The formation energy, bulk modulus and Young's modulus reported here for 13 crystals that contain molybdenum are calculated values. I obtained them with PET-OMAD-S, as implemented in UPET 0.3.1, and list them in the table. The mean atomic mass follows from the formula and does not depend on the calculations.

| crystal | formation energy (eV/atom) | bulk modulus (GPa) | mean atomic mass (u) | Young's modulus (GPa) |
|---|---|---|---|---|
| TiAlWMo (F-43m) | −0.10 | 191.98 | 88.66 | 93.10 |
| NbVMo2 (P2/m) | −0.06 | 208.16 | 83.94 | 160.82 |
| Al2Mo (CdI2 type) | −0.15 | 155.39 | 49.97 | 200.49 |
| HfMoC (P3m1) | −0.49 | 204.07 | 95.48 | 204.17 |
| VMo4 (Fmmm) | −0.05 | 243.21 | 86.95 | 229.52 |
| TaWMo3As5 (P3m1) | −0.27 | 187.60 | 102.72 | 241.81 |
| RuMo3Ge4 (R3) | −0.22 | 191.95 | 84.93 | 250.31 |
| Ti2Nb2MoN5 (Cm) | −1.32 | 282.43 | 44.75 | 282.36 |
| Zr3MoN4 (P-6m2) | −1.52 | 254.81 | 53.21 | 322.16 |
| HfMoN2 (P4/mmm) | −1.11 | 321.36 | 75.61 | 359.59 |
| ZrNb2Mo3N6 (P3m1) | −0.93 | 304.10 | 54.08 | 442.39 |
| ZrNb3Mo2N6 (P3m1) | −1.03 | 302.97 | 53.82 | 462.09 |
| Ta3Mo3C4N2 (P2) | −0.59 | 318.68 | 75.56 | 502.49 |

I observe a general tendency for the bulk modulus to be higher in crystals whose Young's modulus is higher, with some exceptions. An exception is TaWMo3As5: its Young's modulus of 241.81 GPa is higher than that of NbVMo2 (160.82 GPa), but its bulk modulus is lower, 187.60 GPa compared with 208.16 GPa. The calculated Young's modulus is lowest for TiAlWMo, with 93.10 GPa, and highest for Ta3Mo3C4N2, with 502.49 GPa.